For 11 crystals that contain indium, the volume per atom, maximum zone-centre phonon frequency without LO shift, minimum optical phonon frequency and density were calculated in SevenNet 0.13.0 at the SevenNet-0 level and are listed below.

```
crystal     structure  volume per atom (Å³)  max. phonon at Γ, no LO shift (cm⁻¹)  min. optical phonon at Γ (cm⁻¹)  density (g/cm³)
MgGaInO4          R3m                12.047                                612.82                             92.0             5.37
ScInSe2           R3m                26.288                                212.13                             41.0             5.02
Ca2InAgO4      P4/mmm                17.584                                787.10                           -162.4             4.33
Mg3AlInO6         R3m                12.257                                732.41                            -85.1             3.83
In8As5P3           Pm                28.226                                302.68                             45.7             5.10
Al2GaInO6       P-6m2                11.178                                813.03                           -214.8             4.97
Ga2In4As5P         C2                26.967                                299.18                             52.9             5.15
InBN2            P3m1                10.758                               1066.32                            -88.0             5.93
InBiOF5          C2/m                15.479                                559.72                            -78.5             5.83
BaSrIn2O5          Cc                16.933                                601.14                             73.3             5.83
InPbAsSe          R3m                34.257                                186.10                             26.5             5.77
```

By and large, volume per atom decreases as maximum zone-centre phonon frequency without LO shift increases across these crystals. One exception: Ca2InAgO4 has the higher maximum zone-centre phonon frequency without LO shift (787.10 cm⁻¹ against 612.82 cm⁻¹ for MgGaInO4), yet its volume per atom (17.584 Å³) is larger than that of MgGaInO4 (12.047 Å³). The largest volume per atom in the table belongs to InPbAsSe (34.257 Å³), the smallest to InBN2 (10.758 Å³). Negative entries in the phonon frequency table denote imaginary frequencies. Any such entry means the structure is not stable in this form.